# Computed volume per atom, density and formation energy of crystals that contain niobium

Collected below are the volume per atom, density and formation energy of 16 crystals that contain niobium, obtained from PBEsol calculations carried out with VASP. Strictly speaking, the mean atomic mass is not an outcome of the calculations but a consequence of the composition given by the formula. Not all of these crystals need exist outside of calculation. Results of this kind leave open whether they can be made.

| crystal | structure | mean atomic mass (u) | volume per atom (Å³) | density (g/cm³) | formation energy (eV/atom) |
|---|---|---|---|---|---|
| HfNb2N3 | P4/mmm | 67.72 | 10.8 | 10.4 | −1.4701 |
| ZrNb2Mo3C6 | P2/m | 53.08 | 10.8 | 8.1 | −0.3296 |
| HfNb4C2N3 | R3m | 61.62 | 10.9 | 9.4 | −1.1259 |
| NaLi3Nb4O12 | R3 | 30.37 | 10.9 | 4.6 | −2.6477 |
| NbMo3O8 | C2/m | 42.40 | 11.0 | 6.4 | −2.1652 |
| Ta2NbN3 | P-62c | 82.80 | 11.2 | 12.2 | −1.3677 |
| Sr4TaNbAl2O12 | I4/mmm | 43.51 | 12.0 | 6.0 | −3.1184 |
| LaY5Nb2O14 | C2/m | 45.15 | 13.1 | 5.7 | −3.4656 |
| NbW3Si6Ge2 | Cm | 79.85 | 14.0 | 9.5 | −0.3801 |
| NbSi2 | P6_222 | 49.69 | 14.4 | 5.7 | −0.6654 |
| Nb2CoRu | P4/mmm | 86.45 | 14.7 | 9.8 | −0.1059 |
| Ta3NbIr8 | P3m1 | 181.13 | 15.7 | 19.2 | −0.2834 |
| Ta3Nb3Si2 | R32 | 109.72 | 16.3 | 11.2 | −0.3613 |
| Ta3Nb3GaPt | R-3 | 135.80 | 16.9 | 13.4 | −0.3030 |
| Nb15Ga | Pm-3m | 91.46 | 17.3 | 8.8 | −0.0387 |
| NbRhSn | half-Heusler | 104.84 | 19.2 | 9.1 | −0.5111 |

Of the crystals listed, Ta3NbIr8 has the highest density, at 19.2 g/cm³, and NaLi3Nb4O12 the lowest, at 4.6 g/cm³. Where the density is higher, the mean atomic mass is usually higher too. Counter to this trend, the density of HfNb2N3 (10.4 g/cm³) is higher than that of Nb15Ga (8.8 g/cm³), and yet the mean atomic mass of HfNb2N3 (67.72 u) is lower than that of Nb15Ga (91.46 u). Nb15Ga is the less dense of the two, even though its atoms are heavier than those of HfNb2N3. The cause lies in the space they occupy: the volume per atom is 17.3 Å³ for Nb15Ga, against 10.8 Å³ for HfNb2N3. Since density is mean atomic mass over volume per atom, the extra room more than offsets the extra mass. Taken together, the 4 crystals that contain oxygen reach a mean density of 5.7 g/cm³. For the remaining crystals the mean is 10.6 g/cm³.